I've put the mean nearest-neighbour distance, maximum zone-centre phonon frequency without LO shift and formation energy of 17 crystals of space group I-4m2 into the table below. The figures come from PET-MAD-S 1.6 calculations run in UPET 0.3.1.

```
crystal      mean nearest-neighbour distance (Å)  max. phonon at Γ, no LO shift (cm⁻¹)  formation energy (eV/atom)
Al2GaAsN2                                  2.024                                626.20                     -0.6835
AlGa2SbN2                                  2.110                                694.53                     -0.4435
ZrTiW2N4                                   2.144                                542.70                     -0.8276
HfTi2TaN4                                  2.151                                559.29                     -1.7302
Hf2TiNbN4                                  2.198                                545.89                     -1.7428
Hf2TiTaN4                                  2.200                                543.26                     -1.7053
Au4BrN                                     2.225                                491.51                      0.5447
Hf2Si3Ge5                                  2.465                                373.89                      0.3061
Mg5TeSe4                                   2.606                                325.79                     -1.3841
MgScSe2I                                   2.671                                287.82                     -1.4323
In2AuBiSe2                                 2.677                                197.03                     -0.2216
GeAs2Te2S2                                 2.692                                221.74                      0.1307
Ga2GeTe4                                   2.742                                202.92                     -0.0650
Sc2GeTe2Se2                                2.793                                211.72                     -1.1319
GeBiSbSe4                                  2.823                                144.13                     -0.1732
In2GeTe4                                   2.889                                170.47                     -0.1880
GeBi2Te2Se2                                2.950                                135.12                     -0.1241
```

The maximum zone-centre phonon frequency without LO shift is highest for AlGa2SbN2, at 694.53 cm⁻¹, and lowest for GeBi2Te2Se2, at 135.12 cm⁻¹. The table suggests that the mean nearest-neighbour distance tends to be smaller in crystals whose maximum zone-centre phonon frequency without LO shift is higher, at least as a rule. There are exceptions, such as Hf2TiNbN4 compared with ZrTiW2N4. The maximum zone-centre phonon frequency without LO shift is higher for Hf2TiNbN4, at 545.89 cm⁻¹ rather than 542.70 cm⁻¹, and yet the mean nearest-neighbour distance is larger, at 2.198 Å rather than 2.144 Å. If you take the 7 crystals that contain nitrogen, their mean maximum zone-centre phonon frequency without LO shift comes to 571.91 cm⁻¹, against 227.06 cm⁻¹ for the remainder.

Whether all of these crystals can be made is not something calculations like these can settle. Some of them exist only on paper.